# Crystals of space group R-3m that contain boron compared by basal-plane Drude plasma energy and volume per atom

The table lists the basal-plane Drude plasma energy and volume per atom of 8 crystals of space group R-3m that contain boron, calculated with r2SCAN in the unnamed code.

| crystal | basal-plane Drude plasma energy (eV) | volume per atom (Å³) |
|---|---|---|
| ReB2 | 6.495 | 8.9 |
| InBP2 | 8.164 | 15.9 |
| Mg2Ni3B | 3.050 | 11.5 |
| HfNbB2 | 6.282 | 13.1 |
| WB2 | 6.133 | 9.1 |
| VB2 | 1.868 | 8.3 |
| MoB2 | 5.550 | 9.1 |
| Y2B | 2.911 | 26.6 |

No crystal in the table exceeds the basal-plane Drude plasma energy of InBP2, which is 8.164 eV, and none falls below that of VB2, which is 1.868 eV. Knowing the volume per atom of a crystal in this table does not allow a useful estimate of its basal-plane Drude plasma energy.